**Substitution energy and gap between filled and empty levels in iron-doped crystals from calculations**

For 9 iron-doped crystals, the substitution energy and gap between filled and empty levels were calculated with r2SCAN. The calculations were done in VASP. The table shows the results.

| crystal | crystal structure | defect | substitution energy (eV) | gap between filled and empty levels (eV) |
|---|---|---|---|---|
| AlN | zinc blende | Fe-doped, cell of 54 atoms | 3.608 | 2.042 |
| AlAs | zinc blende | Fe-doped, cell of 54 atoms | 2.040 | 0.680 |
| Al3Ga4As5P2 | R3m | Fe-doped, cell of 42 atoms | 1.675 | 0.094 |
| ZnGeAs2 | I-42d | Fe-doped, cell of 32 atoms | 1.178 | 0.000 |
| Zn3Hg2Se5 | R3m | Fe-doped, cell of 30 atoms | 1.157 | 0.000 |
| GaIn3Te4 | I-42m | Fe-doped, cell of 32 atoms | 1.135 | 0.058 |
| Cu2ZnSnS4 | I-4 | Fe-doped, cell of 32 atoms | 0.818 | 0.376 |
| Co3IrSi4 | R3 | Fe-doped, cell of 32 atoms | 0.645 | 0.000 |
| Cu2SiS3 | Cc | Fe-doped, cell of 36 atoms | 0.468 | 0.000 |

The 3 crystals that contain aluminium have a mean gap between filled and empty levels of 0.939 eV. The other crystals have a mean gap between filled and empty levels of 0.072 eV. The columns for substitution energy and gap between filled and empty levels show a trend. The gap between filled and empty levels mostly increases as the substitution energy increases. Comparing Fe-doped ZnGeAs2 and Fe-doped Cu2ZnSnS4 shows an exception. The substitution energy is higher for Fe-doped ZnGeAs2 (1.178 eV) than for Fe-doped Cu2ZnSnS4 (0.818 eV). The gap between filled and empty levels, however, is smaller for Fe-doped ZnGeAs2 (0.000 eV) than for Fe-doped Cu2ZnSnS4 (0.376 eV).

We consider only neutral defects. Each energy assumes that atoms are exchanged with the pure elements.